# Density, formation energy and lattice parameter a in crystals of space group Pmmm that contain selenium

We use the unnamed code to calculate, with PBEsol, the density, formation energy and lattice parameter a of 14 crystals of space group Pmmm that contain selenium. The table collects the results. The mean atomic mass does not come from the calculations. It follows from the formula.

<table>
<tr><th>crystal</th><th>density (g/cm³)</th><th>formation energy (eV/atom)</th><th>mean atomic mass (u)</th><th>a (Å)</th></tr>
<tr><td>Pb2TeSe</td><td>8.33</td><td>−0.4415</td><td>155.2</td><td>4.43</td></tr>
<tr><td>Pb6Te3SeS2</td><td>8.14</td><td>−0.4253</td><td>147.4</td><td>4.37</td></tr>
<tr><td>Sn2Pb2Te3Se</td><td>7.44</td><td>−0.3592</td><td>139.2</td><td>4.44</td></tr>
<tr><td>Cd2Pb2Te3Se</td><td>7.88</td><td>−0.3258</td><td>137.6</td><td>4.32</td></tr>
<tr><td>Pb4Se3S</td><td>8.21</td><td>−0.5402</td><td>137.2</td><td>4.28</td></tr>
<tr><td>Ge2Pb2Te3Se</td><td>7.40</td><td>−0.2027</td><td>127.7</td><td>4.31</td></tr>
<tr><td>Zn2Pb2Te3Se</td><td>7.67</td><td>−0.1957</td><td>125.9</td><td>4.22</td></tr>
<tr><td>HfTa3Se8</td><td>8.05</td><td>−0.7216</td><td>112.8</td><td>3.49</td></tr>
<tr><td>Sn4Se3S</td><td>6.01</td><td>−0.4469</td><td>93.0</td><td>4.17</td></tr>
<tr><td>Zr3HfSe8</td><td>6.66</td><td>−1.0343</td><td>90.3</td><td>4.92</td></tr>
<tr><td>Cd4Se3S</td><td>6.90</td><td>−0.4899</td><td>89.8</td><td>3.93</td></tr>
<tr><td>Ca3PbSe4</td><td>5.08</td><td>−1.6544</td><td>80.4</td><td>4.19</td></tr>
<tr><td>Ge4Se3S</td><td>5.56</td><td>−0.2447</td><td>69.9</td><td>3.89</td></tr>
<tr><td>Ca3SnSe4</td><td>4.46</td><td>−1.6263</td><td>69.4</td><td>4.17</td></tr>
</table>

On the whole, the crystals with the larger lattice parameter a also have the higher mean atomic mass. Zr3HfSe8 and Pb4Se3S break the tendency. The lattice parameter a is larger for Zr3HfSe8 (4.92 Å, against 4.28 Å), while the mean atomic mass is lower for Zr3HfSe8 (90.3 u, against 137.2 u). Going down the group in Ge4Se3S 3.89 Å, Sn4Se3S 4.17 Å, Pb4Se3S 4.28 Å, the lattice parameter a increases every time. Zr3HfSe8 has the largest lattice parameter a in the table, 4.92 Å, and HfTa3Se8 has the smallest lattice parameter a, 3.49 Å.

These calculations do not show which of the crystals can actually be made, and some are known only on paper.